The table below lists the minimum direct gap, surface energy, electron affinity and ionisation energy of 13 films that contain antimony, all calculated with PBEsol in Quantum ESPRESSO.

```
crystal           crystal structure   film  minimum direct gap (eV)  surface energy (J/m²)  electron affinity (eV)  ionisation energy (eV)
SrAl2InSb(11-20)               P3m1  4.5 Å                     0.73                  0.549                     3.5                    4.01
In3SbPN(11-20)                 P3m1  8.1 Å                     0.31                  0.305                     4.4                    4.63
AlIn2Sb3(11-20)                P3m1  9.1 Å                     1.04                  0.456                     4.0                    4.70
Sb2Te2Se(010)                  C2/m  8.4 Å                     0.52                  0.367                     4.3                    4.72
Al3GaSb4(11-20)                 R3m  8.7 Å                     1.09                  0.609                     4.2                    4.81
In5SbAs4(100)                 I-4m2  4.4 Å                     1.09                  0.436                     3.7                    4.83
GaInSbP(11-20)                  R3m  6.4 Å                     0.54                  0.626                     4.7                    4.90
In3SbAsP(010)                    Cm  6.5 Å                     0.77                  0.559                     4.6                    4.91
Ga3SbP2(11-20)                 P3m1  8.0 Å                     1.20                  0.602                     4.1                    4.96
In2SbN(11-20)                   R3m  3.9 Å                     1.07                  0.236                     4.0                    4.97
Ga3Sb2P(11-20)                 P3m1  4.2 Å                     1.45                  0.450                     3.8                    5.07
SrSb2O6(10-11)                P-31m  3.5 Å                     2.12                  0.896                     4.5                    6.49
BaTaSbO6(11-20)                P312  8.1 Å                     2.42                  1.011                     4.9                    7.30
```

Where the minimum direct gap is larger, the ionisation energy is mostly higher as well, though not in every case. AlIn2Sb3(11-20) goes against this: its minimum direct gap is larger than that of GaInSbP(11-20) (1.04 eV against 0.54 eV), yet its ionisation energy is lower (4.70 eV against 4.90 eV). Al3GaSb4(11-20) and In3SbAsP(010) also break the pattern. Although Al3GaSb4(11-20) has a larger minimum direct gap than In3SbAsP(010) (1.09 eV and 0.77 eV respectively), its ionisation energy is lower: 4.81 eV, compared with 4.91 eV. Of the crystals listed, BaTaSbO6(11-20) has the highest ionisation energy, at 7.30 eV, whilst SrAl2InSb(11-20) has the lowest, at 4.01 eV. Mean ionisation energy: 4.71 eV for the 7 crystals that contain indium, 5.56 eV for all the others.